## Crystals of two elements: mean nearest-neighbour distance and density

For 12 crystals of two elements we calculated the mean nearest-neighbour distance and density with LDA in CP2K. The values are set out in the following table. The mean atomic mass column comes from the formula alone and involves no calculation.

```
crystal,structure,mean atomic mass (u),mean nearest-neighbour distance (Å),density (g/cm³)
Si9C,I-4m2,26.5,2.22,2.5
MgS2,R-3m,29.5,2.25,2.4
Si5Ge3,P-4m2,44.8,2.36,3.7
Si3Ge2,R-3m,45.9,2.36,3.7
CuSe2,Pa-3,73.8,2.42,6.7
GeSn,Amm2,95.7,2.70,7.2
Cr2Te3,R-3,97.4,2.68,7.1
AgSn,P-3m1,113.3,2.89,8.9
CdTe,NiAs type,120.0,3.00,7.4
CsI,CsCl type,129.9,3.83,5.0
HgSe,rock salt,139.8,2.81,10.4
GePb,I-4m2,139.9,2.87,9.8
```

The largest mean nearest-neighbour distance belongs to CsI (3.83 Å) and the smallest to Si9C (2.22 Å). On the whole, crystals with a higher mean atomic mass also have a larger mean nearest-neighbour distance. Compare HgSe with AgSn: mean atomic mass 139.8 u against 113.3 u, mean nearest-neighbour distance 2.81 Å against 2.89 Å. Here the higher mean atomic mass comes with a smaller mean nearest-neighbour distance, contrary to the tendency.

As a rule, LDA places volumes slightly below measured ones, and densities slightly above.